# Exercise: change in volume per atom, gap between filled and empty levels and distance to the site's neighbours for a set of point defects in crystals that contain oxygen

For this exercise, the change in volume per atom, gap between filled and empty levels and distance to the site's neighbours of 19 point defects in crystals that contain oxygen were calculated with r2SCAN, using the unnamed plane-wave code, and collected in the table below.

\begin{tabular}{lrrrrr}
\hline
crystal & crystal structure & defect & change in volume (\%) & gap between filled and empty levels (eV) & mean distance to neighbours (Å) \\
\hline
HfO2 & P2\_1/c & 25\% Cd & 4.532 & 0.000 & 2.2959 \\
TiO2 & I4\_1/amd & 2.78\% H & -0.023 & 0.000 & 2.0415 \\
BiVO4 & I4\_1/amd & 25\% W & 3.042 & 0.000 & 1.7761 \\
LaNbO4 & I4\_1/a & 12.5\% Hf & 0.086 & 0.000 & 1.9769 \\
NbGa2SbO8 & Cm & Sn-doped, cell of 48 atoms & 2.368 & 0.000 & 2.0551 \\
W3MoO12 & P4 & 4.17\% N & 0.419 & 0.000 & 1.7875 \\
AlGaIn2O6 & P-6m2 & Pb-doped, cell of 40 atoms & 1.571 & 0.000 & 2.3009 \\
WO3 & P4/ncc & Fe-doped, cell of 32 atoms & -1.929 & 0.000 & 1.8093 \\
Li2CrO4 & Cmcm & 12.5\% V & 0.503 & 0.063 & 1.7071 \\
CaSnO3 & R-3 & Bi-doped, cell of 40 atoms & 1.601 & 0.423 & 2.2401 \\
ScB3O6 & C2 & Pb-doped, cell of 40 atoms & 1.851 & 0.456 & 2.3357 \\
MgZn3O4 & Cm & Mn-doped, cell of 48 atoms & 0.487 & 0.742 & 2.0389 \\
ZnO & zinc blende & Te-doped, cell of 32 atoms & 5.775 & 0.761 & 2.4861 \\
Y2Si2O7 & P2\_1/m & B-doped, cell of 44 atoms & -1.044 & 1.039 & 1.4749 \\
LiNbO3 & R3c & Ru-doped, cell of 40 atoms & -0.952 & 1.443 & 1.9631 \\
Mg2ZrO4 & I-42d & 12.5\% N & 2.500 & 1.514 & 2.0547 \\
MgAl2O4 & Cmcm & P-doped, cell of 70 atoms & 3.010 & 1.696 & 2.2494 \\
Sr2TiO4 & I4/mmm & Se-doped, cell of 35 atoms & 6.466 & 1.882 & 2.4003 \\
SrSiO3 & cubic perovskite & S-doped, cell of 40 atoms & 8.766 & 2.976 & 2.2621 \\
\hline
\end{tabular}

On the whole, the distance to the site's neighbours was larger where the change in volume per atom was larger. For BiVO4 with 25% W compared with TiO2 with 2.78% H, the tendency was reversed. The change in volume per atom was 3.042 % against -0.023 %, while the distance to the site's neighbours was 1.7761 Å against 2.0415 Å, so BiVO4 with 25% W had the larger change in volume per atom and still the smaller distance to the site's neighbours. Likewise, Li2CrO4 with 12.5% V did not follow the pattern. Its change in volume per atom was 0.503 %, larger than the -0.952 % of Ru-doped LiNbO3, while its distance to the site's neighbours was 1.7071 Å and thus smaller than the 1.9631 Å found for Ru-doped LiNbO3.